For 12 crystals of space group P3m1, the density of states near the Fermi level, Poisson's ratio, shear modulus and longitudinal speed of sound were calculated with PBEsol, using the unnamed plane-wave code, and the results are collected in the following table.

\begin{tabular}{lrrrr}
\hline
crystal & DOS within 0.2 eV of the Fermi level (states/eV per atom) & Poisson's ratio & shear modulus (GPa) & longitudinal speed of sound (km/s) \\
\hline
Ge3Pb2C & 0.204 & 0.31 & 24.91 & 3.5 \\
Ge3Sn2C & 0.124 & 0.27 & 37.75 & 4.5 \\
TiMo2SiC4 & 0.246 & 0.38 & 54.37 & 7.2 \\
Cu3AgPt2 & 0.360 & 0.34 & 71.30 & 4.6 \\
TiTaSi2C4 & 0.297 & 0.33 & 77.89 & 7.2 \\
AlCuIrRu & 0.648 & 0.29 & 109.57 & 5.6 \\
WMoSiGe & 0.355 & 0.28 & 110.90 & 5.9 \\
TaWMoAs3 & 0.519 & 0.26 & 112.57 & 5.5 \\
Ti3TaAl2N2 & 0.441 & 0.22 & 122.91 & 7.3 \\
HfMoCO & 0.377 & 0.29 & 127.32 & 6.2 \\
TaVC & 0.390 & 0.28 & 127.54 & 6.1 \\
TiNb2MoN4 & 0.437 & 0.23 & 216.38 & 8.9 \\
\hline
\end{tabular}

In general, a higher shear modulus goes together with a higher density of states near the Fermi level. Not every pair follows this pattern. For HfMoCO the shear modulus is 127.32 GPa and for AlCuIrRu it is 109.57 GPa, so HfMoCO has the higher shear modulus, yet the density of states near the Fermi level of HfMoCO, 0.377 states/eV per atom, is lower than the 0.648 states/eV per atom of AlCuIrRu. Another case that does not follow the tendency concerns TaVC and TaWMoAs3. TaVC has the higher shear modulus of the two (127.54 GPa compared with 112.57 GPa), whereas its density of states near the Fermi level is lower, at 0.390 states/eV per atom compared with 0.519 states/eV per atom for TaWMoAs3. The density of states near the Fermi level is highest for AlCuIrRu, at 0.648 states/eV per atom, and lowest for Ge3Sn2C, at 0.124 states/eV per atom. AlCuIrRu and WMoSiGe have nearly the same shear modulus (109.57 GPa and 110.90 GPa) but clearly different densities of states near the Fermi level: 0.648 states/eV per atom and 0.355 states/eV per atom. Separating the 6 crystals that contain carbon from the others gives mean densities of states near the Fermi level of 0.273 states/eV per atom and 0.460 states/eV per atom, respectively.